Table of crystals that contain oxygen with their computed density and volume per atom

For 9 crystals that contain oxygen we calculated the density and volume per atom with MACE-MPA-0+D3(BJ) in MACE, and the table collects the results.

```
crystal  structure  density (g/cm³)  volume per atom (Å³)
MgSn3O4       P4mm              5.2                17.677
LaTaO4        C2/m              6.4                16.715
MgCdO2       P-4m2              5.0                14.086
GeO2        P3_221              4.2                13.772
LaTaO4      Cmc2_1              7.7                13.757
MgZn3O4         Pm              4.9                12.081
HfSn2O6     I4/mmm              8.7                10.825
AlGaO3          Cm              4.8                10.091
AlGaO3          Pm              4.9                 9.754
```

If you look for a relation between the density and the volume per atom here, you won't find a clear one. Everything here follows from one relation: density is mean atomic mass divided by volume per atom. Using u and Å³, we multiply by 1.6605 to get g/cm³. Of all the crystals here, HfSn2O6 has the highest density, at 8.7 g/cm³, and GeO2 has the lowest, at 4.2 g/cm³.